For 12 crystals of two elements, the formation energy and density of states near the Fermi level given here were calculated with r2SCAN, using VASP. The mean atomic mass is included for reference. It is derived from the composition, not calculated.

```
crystal              mean atomic mass (u)  formation energy (eV/atom)  DOS within 0.2 eV of the Fermi level (states/eV per atom)
AuPb4 (Ccce)                       205.15                       −0.06                                                       0.50
YbPt5 (P6/mmm)                     191.41                       −0.70                                                       0.55
W7Mo (P-4m2)                       172.85                        0.11                                                       0.30
Ag2Bi (P6/mmm)                     141.57                        0.20                                                       0.39
Hf3Si2 (P4/mbm)                    118.33                       −0.84                                                       0.61
LaRh2 (cubic Laves)                114.91                       −0.75                                                       0.46
AgMo (WC type)                     101.91                        0.56                                                       0.71
Ta3Cr5 (P4/mmm)                    100.35                        0.17                                                       0.60
Ge5Sn3 (P-43m)                      89.91                        0.04                                                       0.03
Ta3Si5 (Pmmm)                       85.41                       −0.21                                                       0.33
LaCu5 (P6/mmm)                      76.11                       −0.14                                                       0.66
Mg3Sn (Cu3Au type)                  47.91                       −0.14                                                       0.37
```

Comparing the mean atomic mass with the formation energy across the table reveals no evident trend. Of all entries, the formation energy is highest for AgMo and lowest for Hf3Si2, the values being 0.56 eV/atom and −0.84 eV/atom respectively.